# Density of states near the Fermi level, volume per atom and density for a set of crystals of space group P6_3/mmc

For 6 crystals of space group P6_3/mmc, we calculated the density of states near the Fermi level, volume per atom and density with PBE+rVV10L as implemented in VASP.

```
crystal  DOS within 0.2 eV of the Fermi level (states/eV per atom)  volume per atom (Å³)  density (g/cm³)
Cu3Sn                                                        0.263                14.404              8.9
TaS2                                                         0.751                19.902              6.8
Y2In                                                         1.308                28.080              5.8
Ag                                                           0.276                17.409             10.3
RuSe2                                                        1.009                20.383              7.0
Sc2In                                                        1.366                22.951              4.9
```

Across the table, the density spans from 4.9 g/cm³ for Sc2In up to 10.3 g/cm³ for Ag. In most cases, the crystals with the higher density have the lower density of states near the Fermi level. A departure from this pattern appears for Ag and Cu3Sn. The density is higher for Ag (10.3 g/cm³) than for Cu3Sn (8.9 g/cm³), yet the density of states near the Fermi level is higher for Ag (0.276 states/eV per atom) than for Cu3Sn (0.263 states/eV per atom).